# Summary of band gaps for crystals of space group P-42m

The band gaps of 6 crystals of space group P-42m were calculated with Quantum ESPRESSO at the AM05 level and are collected in the table. Relaxation of the structures had been done with PBEsol ahead of these runs. The mean atomic mass column is derived from the formula and is not a result of the runs.

| crystal | band gap (eV) | mean atomic mass (u) |
|---|---|---|
| ZrHf2TiO8 | 3.46 | 52.01 |
| Sc3In5N8 | 1.17 | 51.31 |
| Y2TiAlN4 | 0.00 | 38.59 |
| Al2GaInN4 | 1.85 | 36.82 |
| YAl2GaN4 | 1.82 | 33.58 |
| ScAl2GaN4 | 2.94 | 28.08 |

The band gap ranges from 0.00 eV for Y2TiAlN4 to 3.46 eV for ZrHf2TiO8. We see no obvious link between mean atomic mass and band gap in this set.

Bear in mind that some of these crystals exist only on paper, and calculations of this kind do not tell us which can be made.